### Calculated values of mean nearest-neighbour distance and surface energy across films with (100) faces

For 11 films with (100) faces, we calculated the mean nearest-neighbour distance and surface energy with PET-OMat-S, using UPET, and the results are collected in the table below.

\begin{tabular}{lrrrr}
\hline
crystal & crystal structure & film & mean nearest-neighbour distance (Å) & surface energy (J/m²) \\
\hline
MnSeO3(100) & Pnma & 6.0 Å & 1.8167 & 0.46 \\
CoW2B2(100) & Immm & 7.9 Å & 2.0698 & 3.93 \\
GeSe2(100) & Fdd2 & 6.9 Å & 2.3499 & 0.27 \\
Pd2SiGe(100) & Pmn2\_1 & 3.4 Å & 2.3621 & 0.98 \\
NiGe(100) & Pnma & 8.0 Å & 2.3746 & 1.63 \\
MnFe6(100) & C2/m & 13.1 Å & 2.4332 & 2.79 \\
FeNi4Pd2(100) & C2/m & 8.5 Å & 2.4873 & 2.02 \\
TiCu(100) & P4/nmm & 9.4 Å & 2.5745 & 2.06 \\
BaSrSi4(100) & I-4m2 & 4.5 Å & 2.6195 & 0.66 \\
Cu3Sn(100) & Pmmn & 6.5 Å & 2.6206 & 0.96 \\
In3Sb2As(100) & I-4m2 & 4.5 Å & 2.7411 & 0.32 \\
\hline
\end{tabular}

The surface energy ranges from 0.27 J/m² for GeSe2(100) up to 3.93 J/m² for CoW2B2(100). Across these crystals, knowing the mean nearest-neighbour distance says little about the surface energy.